## Table of band gap, density and volume per atom for crystals of space group P6_322

The 7 crystals of space group P6_322 below are listed with their band gap, density and volume per atom, computed by PBEsol in the unnamed plane-wave code. Mean atomic masses are derived from the formulas, not from the calculations.

```
crystal,band gap (eV),mean atomic mass (u),density (g/cm³),volume per atom (Å³)
Nb3CrS6,0.0,52.31,5.2,16.79
Zr3CN2,0.0,52.28,7.2,12.11
SnO2,2.1,50.24,3.5,23.98
Ni3C,0.0,47.02,8.3,9.45
GeO2,3.3,34.88,3.3,17.59
SiO2,5.5,20.03,2.1,15.89
CO2,5.6,14.67,2.8,8.71
```

The table shows a broad inverse relation between band gap and density: a larger band gap usually accompanies a lower density. The trend does not hold for CO2 relative to SiO2: band gap 5.6 eV against 5.5 eV, density 2.8 g/cm³ against 2.1 g/cm³. The crystal with the larger band gap thus has the higher density. Within the table, the 4 crystals that contain oxygen show a mean band gap of 4.1 eV, compared with 0.0 eV for those that do not.